**Crystals with the rock-salt structure that contain bromine and their density, band gap and lattice parameter a**

Using SIESTA at the PBEsol level, we obtain the density, band gap and lattice parameter a for 6 crystals with the rock-salt structure that contain bromine. The table below summarizes them.

```
crystal	density (g/cm³)	band gap (eV)	a (Å)
KBr	2.82	4.52	6.512
NaBr	3.26	4.20	5.942
LiBr	3.59	4.99	5.414
CsBr	3.99	4.49	7.078
TlBr	6.63	1.95	6.579
AgBr	6.76	0.79	5.689
```

The band gap spans a range from 0.79 eV for AgBr to 4.99 eV for LiBr. On the whole, the band gap falls as the density rises, although the trend admits exceptions. LiBr and KBr depart from the trend. With a density of 3.59 g/cm³, LiBr exceeds KBr (2.82 g/cm³), yet the band gap of LiBr, 4.99 eV, is larger than that of KBr, 4.52 eV.